**Calculated band gaps of crystals that contain germanium**

We calculated the band gaps of 6 crystals that contain germanium with RPBE in PySCF. The results are collected in the table below. All structures had first been relaxed with rev-vdW-DF2. The properties were then calculated with another method. The mean atomic mass follows from the chemical formula alone, so it is not a calculated result.

| crystal | mean atomic mass (u) | band gap (eV) |
|---|---|---|
| Ge8Se7S (Cm) | 73 | 0.763 |
| GeSe (Pnma) | 76 | 0.672 |
| GePbCS (P3m1) | 81 | 0.000 |
| GeSb2Se4 (R3m) | 90 | 0.286 |
| GePbSeC (P3m1) | 93 | 0.000 |
| GePbTeC (P3m1) | 105 | 0.000 |

The 3 crystals that contain lead have a mean band gap of 0.000 eV. The mean for the other crystals is 0.574 eV. When the crystals are compared by band gap, those with a larger band gap mostly have a lower mean atomic mass. GeSb2Se4 and GePbCS do not follow this tendency. GeSb2Se4 has the larger band gap (0.286 eV against 0.000 eV), but its mean atomic mass is higher (90 u against 81 u). When comparing with measurements, expect band gaps from RPBE to be smaller as a rule.